The formation energy, density and volume per atom shown here for 9 crystals of space group F222 were not measured but calculated, with PBE as implemented in VASP 6.6.1. The mean atomic mass required no calculation of the crystal and was obtained from the formula alone.

| crystal | formation energy (eV/atom) | density (g/cm³) | mean atomic mass (u) | volume per atom (Å³) |
|---|---|---|---|---|
| ScTaPb4 | 0.202 | 11.6 | 175.8 | 25.1 |
| Cd2NiAuPb2 | 0.020 | 11.0 | 149.1 | 22.6 |
| NbMoSi2Ge2 | −0.284 | 7.1 | 65.0 | 15.2 |
| NaCu2AuHg2I8 | −0.450 | 5.4 | 126.0 | 38.8 |
| TiVSi4 | −0.506 | 4.3 | 35.2 | 13.4 |
| TiTaSi4 | −0.517 | 6.5 | 56.9 | 14.4 |
| ZrHfSi4 | −0.536 | 6.4 | 63.7 | 16.4 |
| ZrNbSi4 | −0.550 | 5.3 | 49.4 | 15.6 |
| TiNbSi4 | −0.559 | 4.8 | 42.2 | 14.5 |

On the whole, the density increased with the mean atomic mass, so that crystals with a higher mean atomic mass mostly had a higher density. An exception to this tendency was NaCu2AuHg2I8: its mean atomic mass was higher than that of TiTaSi4 (126.0 u against 56.9 u), yet its density was lower (5.4 g/cm³ against 6.5 g/cm³). Although its atoms were heavier, NaCu2AuHg2I8 was the less dense of the two because they took up more room, with a volume per atom of 38.8 Å³ against 14.4 Å³ for TiTaSi4. The density ranged from 4.3 g/cm³ for TiVSi4 to 11.6 g/cm³ for ScTaPb4. The series TiVSi4 4.3 g/cm³, TiNbSi4 4.8 g/cm³, TiTaSi4 6.5 g/cm³ showed a density that rose with each step down the group.